Mean nearest-neighbour distance, minimum direct gap and density in a set of crystals that contain molybdenum

Listed here are 18 crystals that contain molybdenum together with their mean nearest-neighbour distance, minimum direct gap and density, each value having been calculated at the rVV10 level in the unnamed plane-wave code.

```
crystal            mean nearest-neighbour distance (Å)  minimum direct gap (eV)  density (g/cm³)
WMo3Te8 (Pmm2)                                   2.765                     0.81            7.763
MoTe2 (P-6m2)                                    2.765                     0.95            7.108
Mo4Te7Se (Pm)                                    2.717                     0.78            7.229
Mo2Te3S (Cm)                                     2.601                     0.90            6.788
Mo5Te2Se8 (Cm)                                   2.591                     1.22            6.738
W3MoTeSe7 (Cm)                                   2.587                     1.15            8.328
Mo4Se7S (Pm)                                     2.535                     1.08            6.385
Mo2TeSeS2 (P3m1)                                 2.521                     1.07            6.069
MoSeS (P-6m2)                                    2.503                     0.67            5.765
MoSeS (R3m)                                      2.483                     1.48            5.783
W2Mo2Se3S5 (P3m1)                                2.473                     0.76            6.764
Mo2SeS3 (Pm)                                     2.455                     1.44            5.290
W2MoS6 (P3m1)                                    2.439                     1.41            6.528
MoS2 (P6_3/mmc)                                  2.435                     1.55            4.781
WMo3Se12 (Pm)                                    2.369                     0.33            5.293
MoO2 (R3m)                                       2.055                     1.32            6.137
WMoO6 (Pm)                                       1.791                     2.38            6.063
MoO3 (P2_1/c)                                    1.775                     1.75            4.475
```

As a rule, those crystals whose mean nearest-neighbour distance is larger also have a density that is higher. Not every pair follows the trend. MoSeS (P-6m2), whose mean nearest-neighbour distance is larger than that of W2MoS6 (2.503 Å versus 2.439 Å), has a density of 5.765 g/cm³, which is lower than the 6.528 g/cm³ found for W2MoS6. W2MoS6 and MoS2 have nearly the same mean nearest-neighbour distance, 2.439 Å and 2.435 Å, yet their densities differ clearly, at 6.528 g/cm³ and 4.781 g/cm³.